## Table of mean nearest-neighbour distance and Poisson's ratio for crystals that contain germanium

Below are 14 crystals that contain germanium. For each, the mean nearest-neighbour distance and Poisson's ratio were calculated with PET-OMat-S, using UPET.

```
crystal             mean nearest-neighbour distance (Å)  Poisson's ratio
V2Mo2Si7Ge (Cm)                                  2.5855             0.20
IrGeP (Pmn2_1)                                   2.3726             0.24
CoGe2 (I4/mcm)                                   2.5204             0.28
NiRuGe2 (Pmc2_1)                                 2.4137             0.30
Ta2SiGe (Pmmm)                                   2.6272             0.31
Ti2V2SiGe3 (Fmm2)                                2.6276             0.31
TiGeC2 (P6_3mc)                                  2.0188             0.31
Li4Al2Ga4GeSn (Cm)                               2.6580             0.31
CoNi2PtGe4 (Pm)                                  2.3839             0.33
Pd2GePb (Pmn2_1)                                 2.6423             0.37
Pd6SiGe2 (P-6)                                   2.5038             0.37
HfVGe2 (R-3m)                                    2.5682             0.38
Ge4TeSe2S5 (Cm)                                  2.4837             0.40
RuGe2 (fluorite)                                 2.5728             0.42
```

Among these crystals, the mean nearest-neighbour distance of Li4Al2Ga4GeSn is largest, namely 2.6580 Å. That of TiGeC2 is smallest, namely 2.0188 Å. No clear connection between the mean nearest-neighbour distance and the Poisson's ratio can be seen here. Compare IrGeP and CoNi2PtGe4. Their mean nearest-neighbour distance is nearly the same, 2.3726 Å and 2.3839 Å. Their Poisson's ratio, however, differs clearly: 0.24 and 0.33.